### The electron affinity, minimum direct gap and ionisation energy of films that contain germanium

The table covers 16 films that contain germanium. Its columns give the electron affinity, minimum direct gap and ionisation energy. Every value comes from a calculation with PBE in CP2K 2026.2.

```
crystal          crystal structure                    film  electron affinity (eV)  minimum direct gap (eV)  ionisation energy (eV)
ZrGeO4(010)                   Cmmm                   6.8 Å                     5.8                    1.715                   7.565
SiGeO4(100)                   Cmmm                  12.3 Å                     5.8                    2.393                   8.169
SiGe(110)              zinc blende        15.9 Å, H-capped                     3.6                    0.908                   4.466
Si5Ge(010)                    Imm2        17.4 Å, H-capped                     3.6                    0.898                   4.462
Ge5Te3SeS(010)                  Cm                   6.2 Å                     4.2                    0.799                   4.930
Ge5Te4S(010)                    Cm                   6.2 Å                     4.2                    0.736                   4.942
Mg6SiGe2(100)                 Immm                   4.5 Å                     3.4                    0.396                   3.759
GeSnTeSe(11-20)                R3m                   8.5 Å                     4.0                    0.857                   4.758
GeO2(001)                        –  7 Å, Ge at the surface                     6.5                    0.519                   6.998
GeSiC2(110)                  I-42d         6.4 Å, H-capped                     2.3                    2.631                   4.888
In2Ge2O7(110)                 C2/m                  15.9 Å                     6.0                    1.569                   7.414
Ge3Sn(11-20)                  P3m1         6.3 Å, H-capped                     3.4                    1.668                   5.048
Ge2TeS(010)                     Cm                   8.1 Å                     3.9                    1.212                   4.900
GeTe(11-20)                    R3m                   8.4 Å                     4.0                    0.820                   4.696
Ag4GeCS6(010)                   Cm                   5.9 Å                     4.6                    0.964                   5.459
Na2ZnGeO4(010)                C2/m                   4.5 Å                     3.3                    0.775                   4.075
```

- The ionisation energy tends to follow the electron affinity. It is mostly higher where the electron affinity is larger.
- GeSnTeSe(11-20) and Ge3Sn(11-20) break the tendency. With 4.0 eV, the electron affinity of GeSnTeSe(11-20) is larger than the 3.4 eV of Ge3Sn(11-20). Its ionisation energy, 4.758 eV, is lower than the 5.048 eV of Ge3Sn(11-20).
- SiGeO4(100) has the highest ionisation energy in the table, at 8.169 eV. Mg6SiGe2(100) has the lowest, at 3.759 eV.